**Table of elastic constant C13, mean nearest-neighbour distance, formation energy and density for crystals of space group R3m**

The calculations covered 11 crystals of space group R3m. They were done in UPET 0.3.1 with PET-OMat-S. The table records the elastic constant C13, mean nearest-neighbour distance, formation energy and density for each.

\begin{tabular}{lrrrr}
\hline
crystal & C13 (GPa) & mean nearest-neighbour distance (Å) & formation energy (eV/atom) & density (g/cm³) \\
\hline
Ti4Co7Si3Ge3 & 100.2 & 2.401 & -0.62 & 6.92 \\
AlGa4As2P3 & 31.8 & 2.404 & -0.42 & 4.15 \\
Fe2CoNi & 65.1 & 2.503 & 0.05 & 8.44 \\
CuBiSe2 & 33.8 & 2.566 & -0.12 & 6.49 \\
Ti2AlCo & 74.0 & 2.586 & -0.11 & 5.01 \\
Ni3Cu3Sn2 & 87.7 & 2.593 & -0.05 & 9.22 \\
Al5Sb4As & 26.0 & 2.629 & -0.19 & 4.01 \\
MnGaPtOs & 128.7 & 2.651 & -0.19 & 14.75 \\
CuSbTe2 & 31.8 & 2.699 & 0.07 & 5.66 \\
Ge2SnPb & 20.4 & 2.719 & 0.15 & 6.16 \\
Ga3In4Sb7 & 19.5 & 2.765 & -0.11 & 5.34 \\
\hline
\end{tabular}

Elastic constant C13 and density tended to rise together. A higher elastic constant C13 usually came with a higher density. Compare Ti2AlCo with Ge2SnPb. The elastic constant C13 of Ti2AlCo was 74.0 GPa, that of Ge2SnPb was 20.4 GPa. The density came to 5.01 g/cm³ and 6.16 g/cm³. So the density of Ti2AlCo was lower, against the tendency. The mean elastic constant C13 was 25.8 GPa for the 3 crystals that contain antimony. It was 67.7 GPa for all other crystals.